For 9 crystals that contain gallium, I ran PBE+D4 calculations in CP2K and collected the effective electron mass, density, volume per atom and minimum direct gap in the table below.

| crystal | electron mass (mₑ) | density (g/cm³) | volume per atom (Å³) | minimum direct gap (eV) |
|---|---|---|---|---|
| AlGaO3 (R3m) | 0.32 | 4.89 | 9.8 | 2.572 |
| AlGa2InP4 (P-4m2) | 0.19 | 3.90 | 21.5 | 1.463 |
| K2NaGaP2 (Ibam) | 0.17 | 2.55 | 25.3 | 1.391 |
| GaP (R-3m) | 0.28 | 4.11 | 20.3 | 1.181 |
| AlGaAg2O4 (Pc) | 0.28 | 5.91 | 13.2 | 0.709 |
| AlGa7As7P (Cm) | 0.05 | 4.92 | 22.6 | 0.619 |
| AlGa2Sb2P (I-4m2) | 0.18 | 4.71 | 25.9 | 0.554 |
| GaB2SbN2 (Cm) | 0.16 | 4.66 | 14.3 | 0.484 |
| GaInSe2 (P6_3mc) | 0.08 | 5.27 | 27.0 | 0.367 |

AlGa7As7P sits at the low end with an effective electron mass of 0.05 mₑ, and AlGaO3 at the high end with 0.32 mₑ. There is a tendency for the effective electron mass to be larger where the minimum direct gap is larger. Compare K2NaGaP2 with AlGaAg2O4: at 1.391 eV against 0.709 eV, the minimum direct gap of K2NaGaP2 is larger, while its effective electron mass of 0.17 mₑ is smaller than the 0.28 mₑ of AlGaAg2O4.